We calculate the band gaps of 14 crystals of three elements with HSE06, using PySCF, and collect the results in the table below. A separate PBEsol relaxation fixed the crystal structures before this step. You do not need a calculation for the mean atomic mass, since the formula already gives it.

| crystal | structure | mean atomic mass (u) | band gap (eV) |
|---|---|---|---|
| Ge2SnTe3 | P-3m1 | 107.8 | 0.2 |
| Ga2InAs3 | Imm2 | 79.8 | 0.7 |
| CdHgS2 | P3m1 | 94.3 | 0.9 |
| NbFeSb | half-Heusler | 90.2 | 1.2 |
| Cs2HgTe | Heusler | 148.5 | 2.2 |
| NbCu3Se4 | P-43m | 74.9 | 2.3 |
| Al3InN4 | P3m1 | 31.5 | 2.5 |
| SrTiO3 | R3m | 36.7 | 3.3 |
| GaAlN2 | Pmn2_1 | 31.2 | 4.2 |
| RbBrO3 | R3m | 42.7 | 5.2 |
| HfNF | half-Heusler | 70.5 | 5.5 |
| Cs3BrCl2 | Immm | 91.6 | 5.8 |
| Cs2BrCl | R-3m | 95.3 | 5.8 |
| Cs2BrCl | P4/mmm | 95.3 | 6.1 |

The band gap is largest for Cs2BrCl (P4/mmm), at 6.1 eV, and smallest for Ge2SnTe3, at 0.2 eV. The band gap and the mean atomic mass show no clear relation in this table. The 4 crystals that contain bromine have a mean band gap of 5.7 eV. The others average 2.3 eV.